Below you'll find the formation energy, density and mean nearest-neighbour distance of 11 crystals of space group Immm. Everything was calculated in the unnamed code at the r2SCAN+rVV10 level. The mean atomic mass is fixed by the formula alone and isn't an output of the calculations.

| crystal | formation energy (eV/atom) | mean atomic mass (u) | density (g/cm³) | mean nearest-neighbour distance (Å) |
|---|---|---|---|---|
| HfTa6C7 | -0.82 | 96.30 | 14.27 | 2.23 |
| Ba2CuO3 | -2.25 | 64.37 | 6.37 | 2.19 |
| Ni2Mo | -0.04 | 71.11 | 9.91 | 2.52 |
| BaSrNi6O8 | -1.47 | 44.07 | 5.42 | 1.95 |
| Al2InFe3Co6 | -0.25 | 57.49 | 8.08 | 2.43 |
| Ta6VC7 | -0.72 | 87.19 | 13.42 | 2.19 |
| HfNb3O8 | -3.04 | 48.77 | 6.77 | 2.01 |
| Ir3RuO8 | -1.05 | 67.14 | 10.64 | 1.95 |
| VNi2 | -0.23 | 56.11 | 8.47 | 2.49 |
| ZrTa6C7 | -0.81 | 90.07 | 13.26 | 2.23 |
| Ta6NbC7 | -0.75 | 90.19 | 13.53 | 2.22 |

Roughly speaking, crystals with a higher formation energy tend to have a larger mean nearest-neighbour distance too. One exception is Ta6VC7 against HfTa6C7: Ta6VC7 has the higher formation energy (-0.72 eV/atom versus -0.82 eV/atom), but its mean nearest-neighbour distance is smaller, 2.19 Å versus 2.23 Å. Compare Ir3RuO8 with Ba2CuO3 as well: Ir3RuO8 has a higher formation energy, -1.05 eV/atom against -2.25 eV/atom, and still its mean nearest-neighbour distance of 1.95 Å is smaller than the 2.19 Å we get for Ba2CuO3.